Here we compare Fermi velocity and density of states at the Fermi level for 7 crystals that contain tin. The values come from calculations with PBE, run in Quantum ESPRESSO 7.5.

```
crystal            mean Fermi velocity (×10⁵ m/s)  DOS at the Fermi level (states/eV per atom)
CoSn (NiAs type)                            4.689                                        0.716
Ni2PdSn (Heusler)                           5.595                                        0.617
Ni2CuSn (Heusler)                           6.077                                        0.566
Ni2AgSn (Heusler)                           6.091                                        0.580
RhSn (NiAs type)                            7.943                                        0.361
GeSn (I-4m2)                               12.118                                        0.459
SiSn (rock salt)                           12.712                                        0.547
```

Crystals with a higher Fermi velocity mostly have a lower density of states at the Fermi level. The trend is not strict. One exception is SiSn compared with RhSn. The Fermi velocity of SiSn is higher (12.712 ×10⁵ m/s against 7.943 ×10⁵ m/s). Its density of states at the Fermi level, 0.547 states/eV per atom, is still higher than the 0.361 states/eV per atom of RhSn. CoSn has the highest density of states at the Fermi level in the table, at 0.716 states/eV per atom. RhSn has the lowest density of states at the Fermi level, at 0.361 states/eV per atom.